The following entries cover 8 crystals of space group P4/mmm. Their minimum direct gap and formation energy are calculated values, obtained with r2SCAN in GPAW 26.7.0.

```json
[
  {"crystal": "Sr3ZrHf2O9", "minimum direct gap (eV)": 4.389, "formation energy (eV/atom)": -3.59},
  {"crystal": "HfAl2PbO6", "minimum direct gap (eV)": 3.442, "formation energy (eV/atom)": -2.70},
  {"crystal": "ZrHfPb2O6", "minimum direct gap (eV)": 2.865, "formation energy (eV/atom)": -2.69},
  {"crystal": "Ba3HfTi2O9", "minimum direct gap (eV)": 2.333, "formation energy (eV/atom)": -3.44},
  {"crystal": "Ba2SO", "minimum direct gap (eV)": 1.915, "formation energy (eV/atom)": -2.34},
  {"crystal": "Cs2HgPbBr6", "minimum direct gap (eV)": 1.887, "formation energy (eV/atom)": -1.45},
  {"crystal": "In2ICl", "minimum direct gap (eV)": 1.025, "formation energy (eV/atom)": -0.71},
  {"crystal": "Pb2SeS", "minimum direct gap (eV)": 0.497, "formation energy (eV/atom)": -0.67}
]
```

The minimum direct gap and the formation energy broadly move in opposite directions: where the former is larger, the latter is usually lower. The tendency does not hold for HfAl2PbO6 and Ba3HfTi2O9. With a minimum direct gap of 3.442 eV, HfAl2PbO6 exceeds Ba3HfTi2O9 (2.333 eV), while its formation energy of -2.70 eV/atom is higher than the -3.44 eV/atom of Ba3HfTi2O9.

At one end of the range stands Sr3ZrHf2O9, with a minimum direct gap of 4.389 eV. At the other stands Pb2SeS, with 0.497 eV. Crystals that contain hafnium, 4 in number, show a mean minimum direct gap of 3.257 eV, compared with 1.331 eV for the rest.